Calculated band gap and formation energy of crystals that contain scandium

The following table covers 13 crystals that contain scandium. The band gap and formation energy given there were calculated in SIESTA with LDA.

\begin{tabular}{lrrr}
\hline
crystal & structure & band gap (eV) & formation energy (eV/atom) \\
\hline
ScGaN2 & P-3m1 & 0.4 & -1.56 \\
Sc3TlC & Pm-3m & 0.0 & -0.76 \\
Sc2Sb2Te3 & R-3m & 0.0 & -0.21 \\
ScCo6Ge6 & P6/mmm & 0.0 & -0.44 \\
Sc2HfNbAg4 & Pmm2 & 0.0 & -0.05 \\
ScAg2 & I4/mmm & 0.0 & -0.37 \\
YScAl2N4 & C2/m & 0.6 & -1.97 \\
ScAl2Ag3O6 & C2/m & 1.7 & -2.46 \\
Y2ScInN4 & P2/m & 0.6 & -1.82 \\
ScAlN2 & Fd-3m & 0.7 & -2.14 \\
ScInSi2O7 & C2 & 3.6 & -3.06 \\
MgScAg2 & Heusler & 0.0 & -0.34 \\
YSc2InN4 & C2/m & 0.8 & -1.88 \\
\hline
\end{tabular}

There is a general tendency for the formation energy to be lower where the band gap is larger. This does not hold for YSc2InN4 and YScAl2N4. The band gap of YSc2InN4 is larger, at 0.8 eV against 0.6 eV, but its formation energy is higher, at -1.88 eV/atom against -1.97 eV/atom.